Computed minimum optical phonon frequency, mean nearest-neighbour distance and density of states near the Fermi level for crystals that contain platinum

Calculations with PBE in SIESTA have now been completed for 11 crystals that contain platinum, and the table presents the resulting minimum optical phonon frequency, mean nearest-neighbour distance and density of states near the Fermi level.

```
crystal            min. optical phonon at Γ (cm⁻¹)  mean nearest-neighbour distance (Å)  DOS within 0.2 eV of the Fermi level (states/eV per atom)
Cu2AgPt (P4/mmm)                              31.2                                2.647                                                       0.29
BaPtPb (P-6m2)                                48.3                                3.089                                                       0.65
CoPt3Si4 (Pm)                                 58.8                                2.381                                                       0.29
Ga2CuPt (P4/mmm)                              63.3                                2.697                                                       0.31
SrPtSb (P-6m2)                                71.3                                2.934                                                       0.49
Cu2Pt (CdI2 type)                             84.7                                2.586                                                       0.36
CuPt (R-3m)                                  100.7                                2.681                                                       0.42
Co3PtSi4 (R3)                                114.6                                2.371                                                       0.45
FeCoNiPt (Pmmm)                              126.4                                2.587                                                       0.74
PtIr (P4/mmm)                                134.9                                2.762                                                       1.43
FePt (P4/mmm)                                163.1                                2.700                                                       0.68
```

The values of minimum optical phonon frequency are bounded by those of FePt and Cu2AgPt, at 163.1 cm⁻¹ and 31.2 cm⁻¹ respectively. In general, the higher the density of states near the Fermi level, the higher the minimum optical phonon frequency, with some exceptions. This does not hold for BaPtPb and Cu2Pt. The density of states near the Fermi level is 0.65 states/eV per atom for BaPtPb and 0.36 states/eV per atom for Cu2Pt, while the minimum optical phonon frequency is 48.3 cm⁻¹ and 84.7 cm⁻¹, so the minimum optical phonon frequency of BaPtPb is lower.